Here are densities of states near the Fermi level for 9 crystals of space group C2/m. None of these are measured. They were calculated with LDA in GPAW 26.7.0. The crystal structures were relaxed beforehand with PBE. Mean atomic mass comes from the formula alone. No calculation is needed.

| crystal | mean atomic mass (u) | DOS within 0.2 eV of the Fermi level (states/eV per atom) |
|---|---|---|
| Si3Sn | 51 | 0.20 |
| Al5Cu4Ag | 50 | 0.22 |
| Al3Ir | 68 | 0.31 |
| CsKCr4As4 | 68 | 0.34 |
| NbW4 | 166 | 0.41 |
| Ga2In3Te3Se2 | 102 | 0.44 |
| Ga2Ni3Sb2 | 80 | 0.47 |
| Ni3Se4 | 70 | 0.58 |
| Pb2BiAsS6 | 89 | 0.61 |

The density of states near the Fermi level ranges from 0.20 states/eV per atom for Si3Sn to 0.61 states/eV per atom for Pb2BiAsS6. Sort the crystals by density of states near the Fermi level. The mean atomic mass then mostly rises along the list. So a higher density of states near the Fermi level tends to go with a higher mean atomic mass. The tendency does not hold for Ni3Se4 and NbW4. The density of states near the Fermi level is 0.58 states/eV per atom for Ni3Se4 and 0.41 states/eV per atom for NbW4. The mean atomic mass is 70 u for Ni3Se4 and 166 u for NbW4, so lower for Ni3Se4.

These results say nothing about whether each crystal can be made. Some of them exist only on paper.